Listed below are 11 crystals of space group I4/mcm with their maximum zone-centre phonon frequency without LO shift, shear modulus, elastic constant C13 and elastic constant C44. The values were calculated in UPET 0.3.1 at the PET-OMat-S level.

```
crystal	max. phonon at Γ, no LO shift (cm⁻¹)	shear modulus (GPa)	C13 (GPa)	C44 (GPa)
Al3Mo5	536.43	92.42	97.07	70.9
CrCdF4	445.73	31.70	59.91	29.6
CuIr2	435.30	47.74	199.96	72.4
CoMo2	341.16	92.62	177.63	106.3
Ta2Ag	301.95	24.59	132.23	6.5
Ta2Ir	246.70	70.34	137.66	65.2
In2Ni	193.01	21.14	43.64	21.4
La3In4Cl	185.90	32.03	33.49	37.0
Th2Ag	150.73	17.84	49.26	23.7
KPb2Br5	143.11	7.33	6.10	5.4
Th2Cu	132.35	17.65	50.20	24.8
```

In most cases, a higher maximum zone-centre phonon frequency without LO shift went with a higher shear modulus. CrCdF4 and Ta2Ir went against this. With a maximum zone-centre phonon frequency without LO shift of 445.73 cm⁻¹, CrCdF4 exceeded Ta2Ir, at 246.70 cm⁻¹, yet the shear modulus of CrCdF4 was 31.70 GPa and thus lower than the 70.34 GPa of Ta2Ir. A further exception was found for Ta2Ag and La3In4Cl: Ta2Ag had the higher maximum zone-centre phonon frequency without LO shift (301.95 cm⁻¹ against 185.90 cm⁻¹), yet its shear modulus was lower than that of La3In4Cl (24.59 GPa against 32.03 GPa). Of the crystals in the table, Al3Mo5 had the highest maximum zone-centre phonon frequency without LO shift, at 536.43 cm⁻¹, and Th2Cu the lowest, at 132.35 cm⁻¹.